## Calculated values of band gaps for crystals that contain calcium

The following table reports calculated band gaps for 7 crystals that contain calcium, obtained with PBE0 in the unnamed plane-wave code. The mean atomic mass is included for reference and is fixed by the formula, independent of the calculations.

<table>
<tr><th>crystal</th><th>mean atomic mass (u)</th><th>band gap (eV)</th></tr>
<tr><td>CaF2 (fluorite)</td><td>26</td><td>10.1</td></tr>
<tr><td>CaCl2 (rutile)</td><td>37</td><td>7.6</td></tr>
<tr><td>CaO (rock salt)</td><td>28</td><td>6.0</td></tr>
<tr><td>CaSe (zinc blende)</td><td>60</td><td>4.8</td></tr>
<tr><td>CaS (rock salt)</td><td>36</td><td>4.1</td></tr>
<tr><td>CaSe (rock salt)</td><td>60</td><td>3.7</td></tr>
<tr><td>CaSe (CsCl type)</td><td>60</td><td>2.2</td></tr>
</table>

A larger band gap is, for most of the crystals, accompanied by a lower mean atomic mass. This trend is not without exceptions. CaCl2 has a larger band gap than CaO (7.6 eV against 6.0 eV), yet its mean atomic mass is higher (37 u against 28 u). The band gap declines steadily along CaO 6.0 eV, CaS 4.1 eV, CaSe (rock salt) 3.7 eV, a series in which one element descends through its group while the rest of the composition is unchanged. The largest band gap in the table belongs to CaF2 (10.1 eV) and the smallest band gap to CaSe (CsCl type) (2.2 eV).